## The formation energy and volume per atom of crystals of space group P-4m2

The table lists the formation energy and volume per atom of 10 crystals of space group P-4m2. All values were calculated with PBEsol in GPAW 26.7.0.

```
crystal,formation energy (eV/atom),volume per atom (Å³)
Si3Ge4Pb,0.13,23.547
Zn4Te3Se,-0.45,26.374
La3Sc3Tl2C2,-0.39,22.627
AlGaIn2Sb4,-0.09,31.411
ReW7,0.10,15.780
Ni2HN,0.10,8.056
HfTi3O8,-3.09,9.989
HfVO4,-2.76,10.038
TaSi5Ge6,0.27,22.036
Ca2Sn3Pb3,-0.41,27.215
```

TaSi5Ge6 has the highest formation energy here, 0.27 eV/atom. HfTi3O8 has the lowest, -3.09 eV/atom. Compare the volume per atom with the formation energy. No clear pattern connects the two in this table.